## Results for crystals that contain barium: mean nearest-neighbour distance and elastic constant C12

Listed here are mean nearest-neighbour distance and elastic constant C12 for 15 crystals that contain barium. The values were obtained from calculations with SevenNet-l3i5 in SevenNet 0.13.0.

| crystal | mean nearest-neighbour distance (Å) | C12 (GPa) |
|---|---|---|
| BaCaTi2O6 (P4mm) | 2.0512 | 112.71 |
| Ba2TaRuO6 (P4/mmm) | 2.1741 | 114.73 |
| Ba2NbFeO6 (P4/mmm) | 2.1788 | 94.12 |
| BaSrHfTiO6 (F-43m) | 2.1807 | 95.33 |
| Ba2TiNbO6 (P4/mmm) | 2.2048 | 98.51 |
| Ba2NbRuO6 (Fm-3m) | 2.2127 | 110.03 |
| Ba2RuSnO6 (Fm-3m) | 2.2230 | 102.78 |
| BaSrHf2O6 (P4/mmm) | 2.2487 | 81.16 |
| Ba2CuO2F (R-3m) | 2.2652 | 41.47 |
| Ba2ScSnO6 (Fm-3m) | 2.2693 | 81.69 |
| Ba3TaPb2O9 (P4/mmm) | 2.2751 | 89.04 |
| Ba2MnHgO4 (P4/mmm) | 2.2766 | 42.89 |
| Ba6Na2BiSbO12 (R-3) | 2.2969 | 62.61 |
| BaCeO2F2 (R3m) | 2.3648 | 99.94 |
| BaFe2AsP (I4mm) | 2.4629 | 49.53 |

The highest elastic constant C12 in the table is found for Ba2TaRuO6 (114.73 GPa), the lowest for Ba2CuO2F (41.47 GPa). Crystals with a larger mean nearest-neighbour distance mostly have a lower elastic constant C12. An exception is seen for BaCeO2F2 and BaSrHf2O6: BaCeO2F2 has the larger mean nearest-neighbour distance of the two (2.3648 Å against 2.2487 Å), yet its elastic constant C12 is higher (99.94 GPa against 81.16 GPa). Another exception is found for Ba2RuSnO6 and Ba2NbFeO6. Although Ba2RuSnO6 has the larger mean nearest-neighbour distance (2.2230 Å against 2.1788 Å), its elastic constant C12 of 102.78 GPa is higher than that of Ba2NbFeO6 (94.12 GPa). Averaged over the 3 crystals that contain ruthenium, the elastic constant C12 is 109.18 GPa. The remaining crystals average 79.08 GPa.